### Computed volumes per atom of crystals of space group P-6

For 13 crystals of space group P-6, volumes per atom were computed with LAK, using VASP, and are collected below. The mean atomic mass follows from the formula alone and is not an output of the runs.

| crystal | volume per atom (Å³) | mean atomic mass (u) |
|---|---|---|
| Zr6FeTeS | 20.5 | 85 |
| Zr2NbN3 | 12.9 | 53 |
| ZrWN2 | 12.1 | 76 |
| HfWN2 | 11.8 | 98 |
| Ta5NbN6 | 11.8 | 90 |
| Ta2NbN3 | 11.7 | 83 |
| NbMo2N3 | 11.4 | 54 |
| Ta2VN3 | 11.0 | 76 |
| NbV2N3 | 10.4 | 39 |
| LaYH6O6 | 9.6 | 24 |
| YInH6O6 | 8.6 | 22 |
| LuYH6O6 | 8.6 | 26 |
| YScH6O6 | 8.2 | 17 |

Sorting by volume per atom roughly sorts by mean atomic mass as well, with a larger volume per atom usually meaning a higher mean atomic mass. Not every pair follows the tendency. The volume per atom of Zr2NbN3 is larger than that of Ta2NbN3 (12.9 Å³ versus 11.7 Å³), while its mean atomic mass of 53 u is lower than the 83 u of Ta2NbN3. At the top of the range sits Zr6FeTeS, with a volume per atom of 20.5 Å³. YScH6O6 is at the bottom with 8.2 Å³. Among the 3 crystals that contain zirconium, the mean volume per atom comes to 15.2 Å³, while the others have a mean of 10.3 Å³.